# The density of states near the Fermi level, outward shift of the neighbours, defect formation energy and maximum shift of a host atom of point defects in crystals that contain carbon

In this example, GPAW 26.7.0 and PBEsol were used to calculate the density of states near the Fermi level, outward shift of the neighbours, defect formation energy and maximum shift of a host atom for 11 point defects in crystals that contain carbon, and the results are collected in the table below.

<table>
<tr><th>crystal</th><th>crystal structure</th><th>defect</th><th>DOS within 0.4 eV of the Fermi level (states/eV per atom)</th><th>mean outward shift of neighbours (Å)</th><th>defect formation energy (eV)</th><th>max. shift of a host atom (Å)</th></tr>
<tr><td>ZrTa2C3</td><td>P-3m1</td><td>Ta-on-Zr antisite, cell of 24 atoms</td><td>0.31</td><td>−0.04</td><td>0.777</td><td>0.04</td></tr>
<tr><td>WSiC2</td><td>P3m1</td><td>W vacancy (site 1 of 2), −0.5% biaxial strain in the (0001) plane, cell of 31 atoms</td><td>0.36</td><td>−0.02</td><td>3.569</td><td>0.10</td></tr>
<tr><td>Zr2CS</td><td>P6_3/mmc</td><td>S vacancy, cell of 31 atoms</td><td>0.27</td><td>0.01</td><td>4.337</td><td>0.03</td></tr>
<tr><td>Ca3Zr3Sn2C2</td><td>P-4m2</td><td>Sn-on-Zr antisite (site 2 of 2), cell of 30 atoms</td><td>0.44</td><td>0.02</td><td>1.687</td><td>0.13</td></tr>
<tr><td>CrMoC2</td><td>P6_3/mmc</td><td>C vacancy, cell of 31 atoms</td><td>0.42</td><td>0.04</td><td>1.254</td><td>0.09</td></tr>
<tr><td>ScTaC2</td><td>P6_3/mmc</td><td>Sc-on-Ta antisite, cell of 32 atoms</td><td>0.22</td><td>0.05</td><td>1.209</td><td>0.32</td></tr>
<tr><td>Si2GeC</td><td>P3m1</td><td>Si vacancy (site 2 of 4), cell of 31 atoms</td><td>0.17</td><td>0.06</td><td>0.341</td><td>0.51</td></tr>
<tr><td>TaNbC</td><td>P3m1</td><td>Ta vacancy, cell of 26 atoms</td><td>0.47</td><td>0.08</td><td>5.266</td><td>0.08</td></tr>
<tr><td>ScHf2C3</td><td>P-3m1</td><td>Hf vacancy, cell of 23 atoms</td><td>0.46</td><td>0.10</td><td>10.079</td><td>0.10</td></tr>
<tr><td>TaNbC2</td><td>P-6m2</td><td>Ta vacancy, cell of 35 atoms</td><td>0.59</td><td>0.18</td><td>4.583</td><td>0.20</td></tr>
<tr><td>Ge7C</td><td>P-43m</td><td>Ge vacancy (next to 1 C), cell of 31 atoms</td><td>0.28</td><td>0.35</td><td>1.940</td><td>0.43</td></tr>
</table>

Among these crystals, the Ta vacancy in TaNbC2 has the highest density of states near the Fermi level (0.59 states/eV per atom). The lowest value, 0.17 states/eV per atom, is found for the Si vacancy in Si2GeC. Next, compare defect formation energy and density of states near the Fermi level. In this table, a higher defect formation energy usually goes along with a higher density of states near the Fermi level. Exceptions do occur, such as the S vacancy in Zr2CS compared with the C vacancy in CrMoC2. With 4.337 eV against 1.254 eV, the S vacancy in Zr2CS has the higher defect formation energy, but its density of states near the Fermi level (0.27 states/eV per atom) is lower than that of the C vacancy in CrMoC2 (0.42 states/eV per atom).